Calculated values of the Young's modulus, Debye temperature and mean nearest-neighbour distance are presented for 8 crystals that contain palladium. The calculations were carried out with UPET 0.3.1 at the PET-OMat-S level.

| crystal | structure | Young's modulus (GPa) | elastic Debye temperature (K) | mean nearest-neighbour distance (Å) |
|---|---|---|---|---|
| Na4PdPt | R-3m | 20 | 152 | 2.9542 |
| Li4NiPdAs4 | C2/m | 55 | 273 | 2.5479 |
| CuPd2Sn | P3m1 | 56 | 189 | 2.6620 |
| TiPdGe | half-Heusler | 146 | 357 | 2.5803 |
| Fe2Co3Pd3 | P4mm | 181 | 381 | 2.5359 |
| CoNi12PdPt2 | Fmm2 | 191 | 372 | 2.4947 |
| FeCoNi8PdPt | Pm | 215 | 411 | 2.4604 |
| Pd5Pt3W4 | C2 | 263 | 327 | 2.7368 |

Of the crystals considered, Pd5Pt3W4 has the highest Young's modulus, at 263 GPa, whereas Na4PdPt has the lowest, at 20 GPa. On the whole, the data show a positive tendency, with a higher Debye temperature mostly found alongside a higher Young's modulus. One exception is Pd5Pt3W4 relative to Fe2Co3Pd3. The Young's modulus is 263 GPa for Pd5Pt3W4 and 181 GPa for Fe2Co3Pd3, but the Debye temperature of Pd5Pt3W4, 327 K, is lower than the 381 K of Fe2Co3Pd3. Among the 3 crystals that contain cobalt, the mean Young's modulus is 196 GPa. The remaining crystals have a mean of 108 GPa.